**Calculated distance to the site's neighbours and change in volume per atom of point defects in crystals that contain arsenic**

For 17 point defects in crystals that contain arsenic we computed the distance to the site's neighbours and change in volume per atom at the r2SCAN level in GPAW 26.7.0. The results are given in the following table.

| crystal | crystal structure | defect | mean distance to neighbours (Å) | change in volume (%) |
|---|---|---|---|---|
| Ba3AsN | Pm-3m | 25% Te | 3.9439 | 0.75 |
| BaRh2As2 | I4/mmm | Cs-doped, cell of 25 atoms | 3.7620 | 1.79 |
| SrPd2As2 | I4/mmm | La-doped, cell of 25 atoms | 3.3567 | −0.31 |
| Nb3AsP2 | Imm2 | 25% Pb | 2.7511 | 2.32 |
| In4Sb3As | Amm2 | 25% Cd | 2.7489 | −1.21 |
| GaInAs2 | R3m | Pb-doped, cell of 28 atoms | 2.7320 | 1.81 |
| AlAs | rock salt | 12.5% Zn | 2.6502 | −0.21 |
| Al3GaSb3As | R3m | 16.7% Sn | 2.6410 | 0.28 |
| Al2GaAs3 | P3m1 | Hg-doped, cell of 24 atoms | 2.6122 | 1.63 |
| In3AsPN | P3m1 | 16.7% Sn | 2.6038 | 1.73 |
| In2SbAs | P-4m2 | 25% Zn | 2.5457 | −6.32 |
| Ga2CuAsSe2 | I-4m2 | Sn-doped, cell of 54 atoms | 2.5174 | 1.10 |
| PtAs2 | Pa-3 | Pd-doped, cell of 24 atoms | 2.5123 | 0.11 |
| GaAs | zinc blende | 6.25% Ge | 2.5078 | 1.12 |
| In2B2AsP3 | Pm | 12.5% Cd | 2.4737 | −1.12 |
| GaB2As3 | P3m1 | C-doped, cell of 24 atoms | 2.1496 | −0.18 |
| Al2In2AsN3 | Pm | 16.7% O | 1.8106 | 1.46 |

For this set of crystals, knowing the change in volume per atom tells us little about the distance to the site's neighbours. With changes in volume per atom of 1.79 % and 1.81 %, Cs-doped BaRh2As2 and Pb-doped GaInAs2 are almost level, but the distance to the site's neighbours separates them clearly: 3.7620 Å against 2.7320 Å.